**Survey of minimum direct gap and ionisation energy in films with (110) faces**

Here are 7 films with (110) faces with their minimum direct gap and ionisation energy. Every value was computed with RPBE, and the runs were done in GPAW. All calculations start from structures relaxed earlier with LDA.

```
crystal         crystal structure                    film  minimum direct gap (eV)  ionisation energy (eV)
PbTe(110)               rock salt                  18.1 Å                      0.8                    4.34
TiO2(110)                P4_2/mnm                  12.9 Å                      2.2                    7.23
ScAl2GaN4(110)                  –  8 Å, Ga at the surface                      1.4                    4.72
InSb(110)             zinc blende                   9.1 Å                      1.0                    4.31
ScAlN2(110)                     –  8 Å, Sc at the surface                      1.4                    3.36
Ta2O5(110)                   Cmmm                   7.3 Å                      3.3                    6.46
LuScAl2N4(110)                  –  8 Å, Lu at the surface                      0.5                    2.15
```

Ta2O5(110) stands out with the largest minimum direct gap in the table (3.3 eV), and LuScAl2N4(110) has the smallest minimum direct gap (0.5 eV). As a rule, though not without exceptions, a crystal with a larger minimum direct gap in this table also has a higher ionisation energy. An exception to this trend shows up with ScAlN2(110) and PbTe(110). Although ScAlN2(110) has the larger minimum direct gap of the two (1.4 eV against 0.8 eV), its ionisation energy is lower, at 3.36 eV against 4.34 eV.